# Calculated maximum gap near the Fermi level and distance to the site's neighbours of point defects in crystals that contain silicon

The table holds maximum gap near the Fermi level and distance to the site's neighbours for 14 point defects in crystals that contain silicon. The values come from PBE calculations run in GPAW 26.7.0.

```
crystal,crystal structure,defect,max. gap near the Fermi level (eV),mean distance to neighbours (Å)
SiO2,C2,"H-doped, cell of 24 atoms",3.6,1.72
SiC,I-4m2,"6.25% B, +1% biaxial strain in the (001) plane",1.1,1.77
Si3N4,I-43d,"O-doped, cell of 28 atoms",3.6,1.84
Cd4SiSnO8,F-43m,12.5% Al,0.4,2.01
Si4SnC5,P3m1,"Ga-doped, cell of 40 atoms",1.0,2.03
SiGeO4,I-4,"In-doped, +2.25% biaxial strain in the (001) plane, cell of 24 atoms",3.7,2.03
SiGe3O8,P2/m,12.5% F,0.3,2.24
Si3Ge2,C2/m,"P-doped, cell of 30 atoms",0.5,2.39
SiGe,wurtzite,"Al-doped, cell of 36 atoms",0.3,2.47
Si7Ge3,R3m,"As-doped, cell of 30 atoms",0.4,2.47
Si2Ge,P-3m1,"As-doped, cell of 24 atoms",0.4,2.48
Si3Sn,R3,"Ga-doped, cell of 24 atoms",0.2,2.51
SiSnC2,P6_3mc,25% Bi,0.3,2.52
Si4Ge3Sn,Cm,"Sb-doped, cell of 32 atoms",0.2,2.64
```

The tendency is clear but not strict: a larger maximum gap near the Fermi level usually means a smaller distance to the site's neighbours. In-doped SiGeO4 goes against this: its maximum gap near the Fermi level is larger than that of SiC with 6.25% B (3.7 eV against 1.1 eV), yet its distance to the site's neighbours is larger (2.03 Å against 1.77 Å). Likewise, As-doped Si2Ge and SiGe3O8 with 12.5% F do not follow the trend. Of the two, As-doped Si2Ge has the larger maximum gap near the Fermi level (0.4 eV against 0.3 eV), while its distance to the site's neighbours, 2.48 Å, is larger than the 2.24 Å of SiGe3O8 with 12.5% F. Of all entries, Sb-doped Si4Ge3Sn has the largest distance to the site's neighbours, at 2.64 Å, and H-doped SiO2 the smallest, at 1.72 Å.